We look at 9 point defects in crystals that contain germanium in this table. The columns hold the maximum atomic spin moment and maximum gap near the Fermi level. Every value was calculated with VASP 6.6.1 using PBE+D3(BJ). The crystal structures were relaxed beforehand, with PBEsol.

| crystal | crystal structure | defect | max. spin moment of an atom (μB) | max. gap near the Fermi level (eV) |
|---|---|---|---|---|
| GeSn3O8 | C2/m | Sn vacancy (site 2 of 2), cell of 35 atoms | 0.47 | 1.201 |
| Ge3N4 | P31c | N interstitial, cell of 29 atoms | 0.32 | 0.748 |
| SiGe5N8 | I-4 | C-doped, cell of 28 atoms | 0.37 | 0.956 |
| GeSe2 | Fdd2 | Sb-doped, cell of 36 atoms | 0.18 | 0.513 |
| Si2GeN4 | I-42d | Al-doped, cell of 28 atoms | 0.09 | 3.115 |
| Mg2GeSnO6 | R3 | Sn vacancy, cell of 39 atoms | 0.51 | 2.522 |
| Si3GeO8 | C2 | B-doped, cell of 24 atoms | 0.25 | 4.560 |
| Mg2SiGeO6 | R3 | Mg vacancy (site 1 of 2), cell of 39 atoms | 0.25 | 4.433 |
| MgGeN2 | R-3m | C-doped, cell of 28 atoms | 0.22 | 1.839 |

Start with the extremes. B-doped Si3GeO8 has the largest maximum gap near the Fermi level in the table, at 4.560 eV. Sb-doped GeSe2 has the smallest, at 0.513 eV. In this table, knowing the maximum atomic spin moment of a crystal tells you little about its maximum gap near the Fermi level. The two are not clearly linked. Compare two groups. Group one: the 4 crystals that contain silicon, with a mean maximum gap near the Fermi level of 3.266 eV. Group two: the rest, with 1.365 eV.